Density of states near the Fermi level and lattice parameter c of crystals of space group Amm2 that contain aluminium

Table lists 10 crystals of space group Amm2 that contain aluminium with density of states near the Fermi level and lattice parameter c, calculated with PBEsol in SIESTA 5.4.2. Caveat: some of these crystals exist only on paper, and calculations of this kind do not show which of them can be made.

```
crystal,DOS within 0.2 eV of the Fermi level (states/eV per atom),c (Å)
NbAl2CoNi2,0.6,12.837
TaAl2CoNi2,0.6,12.772
TiNbAl4,0.4,12.223
TiTaAl4,0.4,12.151
TiAl3CuPt,0.5,11.979
TiAl4Mo,0.7,11.961
TiAl4W,0.6,11.853
Al5Ag3,0.3,11.315
AlB3Sb2P2,0.2,10.488
Al3NiCuRu3,0.9,8.245
```

Checked density of states near the Fermi level against lattice parameter c: no clear connection in these data.